The table lists transverse speed of sound, density and elastic constant C11 for 18 crystals that contain barium. All values were calculated with r2SCAN in the unnamed plane-wave code.

| crystal | structure | transverse speed of sound (km/s) | density (g/cm³) | C11 (GPa) |
|---|---|---|---|---|
| Ba2MgTeO6 | Fm-3m | 3.5 | 6.44 | 199.9 |
| BaAlGe | P-6m2 | 2.9 | 4.60 | 111.0 |
| Ba2AgSbO6 | I4/m | 2.5 | 6.83 | 216.3 |
| BaAl2 | cubic Laves | 2.8 | 4.12 | 86.4 |
| BaTe | rock salt | 1.9 | 4.99 | 72.8 |
| BaRuO3 | cubic perovskite | 3.7 | 7.31 | 326.8 |
| BaSrMn2F12 | R-3m | 2.5 | 4.48 | 97.6 |
| BaSr2MgGe2O8 | P-3m1 | 3.4 | 5.21 | 173.9 |
| BaNbO3 | cubic perovskite | 3.8 | 6.70 | 340.1 |
| Ba2LiReO6 | Fm-3m | 2.6 | 6.99 | 133.0 |
| Ba3O | P6_3/mcm | 1.2 | 4.07 | 23.5 |
| BaNb2O6 | P-31m | 2.7 | 4.95 | 215.6 |
| BaPbO3 | cubic perovskite | 3.0 | 8.24 | 235.7 |
| BaSr3Sb2O | I4mm | 2.3 | 4.87 | 84.3 |
| BaO | NiAs type | 2.2 | 6.20 | 114.3 |
| BaLaZr2O6 | Fm-3m | 3.0 | 6.31 | 322.1 |
| BaHfS3 | cubic perovskite | 2.9 | 5.49 | 164.7 |
| Ba2ZrHfO6 | P4/mmm | 3.8 | 7.22 | 329.7 |

Elastic constant C11 and transverse speed of sound go together, as a rule. A higher elastic constant C11 mostly comes with a higher transverse speed of sound. Exceptions exist. Take Ba2AgSbO6: its elastic constant C11, 216.3 GPa, is higher than that of BaAlGe, 111.0 GPa. Yet its transverse speed of sound, 2.5 km/s, is lower than that of BaAlGe, 2.9 km/s. BaNbO3 has the highest elastic constant C11 in the table, 340.1 GPa. Ba3O has the lowest elastic constant C11, 23.5 GPa.